The elastic constant C11, maximum zone-centre phonon frequency without LO shift and formation energy of crystals that contain indium

With vdW-DF-C09 in SIESTA, the elastic constant C11, maximum zone-centre phonon frequency without LO shift and formation energy were calculated for 7 crystals that contain indium. The results are listed in the table.

```
crystal,structure,C11 (GPa),"max. phonon at Γ, no LO shift (cm⁻¹)",formation energy (eV/atom)
InBSbP,R3m,135.73,678.8,0.13
InCu2Ag,F-43m,134.06,191.8,0.09
In4CuAg,I422,109.67,205.8,0.02
In3AgSb2Te2,P-4m2,67.32,183.0,-0.09
Ga2InSbAs2,P3m1,92.92,244.4,-0.14
SrInSn,P6_3/mmc,72.59,163.8,-0.62
ScAlIn2O6,R3,313.26,631.1,-2.61
```

Of all entries, the elastic constant C11 of ScAlIn2O6 is highest (313.26 GPa). That of In3AgSb2Te2 is lowest (67.32 GPa). The maximum zone-centre phonon frequency without LO shift and the elastic constant C11 tend to rise together. A higher maximum zone-centre phonon frequency without LO shift is mostly found with a higher elastic constant C11. Ga2InSbAs2 is an exception. Its maximum zone-centre phonon frequency without LO shift is higher than that of InCu2Ag (244.4 cm⁻¹ against 191.8 cm⁻¹). Yet its elastic constant C11, 92.92 GPa, is lower than that of InCu2Ag, 134.06 GPa.